I have now computed volume per atom and formation energy for 9 crystals of space group P4/mbm with PBE, running VASP, and the results are collected in the following table. Unlike the other columns, the mean atomic mass needs no calculation beyond the formula.

| crystal | mean atomic mass (u) | volume per atom (Å³) | formation energy (eV/atom) |
|---|---|---|---|
| Nd2InNi2 | 104 | 21.7 | −0.437 |
| Dy2MgMn2 | 92 | 22.3 | 0.116 |
| SnPbO3 | 75 | 14.0 | −1.376 |
| V3Ni5B2 | 47 | 10.5 | −0.208 |
| Dy9Ni2As4 | 125 | 23.3 | −0.888 |
| CrMo2B2 | 53 | 10.6 | −0.456 |
| Tb2MgMn2 | 90 | 22.6 | 0.125 |
| YB2C2 | 27 | 10.2 | −0.505 |
| Sm2Mn2Pb | 124 | 23.8 | −0.002 |

I find the largest volume per atom for Sm2Mn2Pb, at 23.8 Å³, and the smallest volume per atom for YB2C2, at 10.2 Å³. As far as I can see, the volume per atom tends to follow the mean atomic mass: where the mean atomic mass is higher, the volume per atom is usually larger too. The trend fails for Nd2InNi2 and Tb2MgMn2. Nd2InNi2 leads in mean atomic mass, 104 u to 90 u, and yet its volume per atom of 21.7 Å³ is smaller than the 22.6 Å³ of Tb2MgMn2. I split the table: the mean volume per atom is 10.4 Å³ for the 3 crystals that contain boron and 21.3 Å³ for the remaining ones.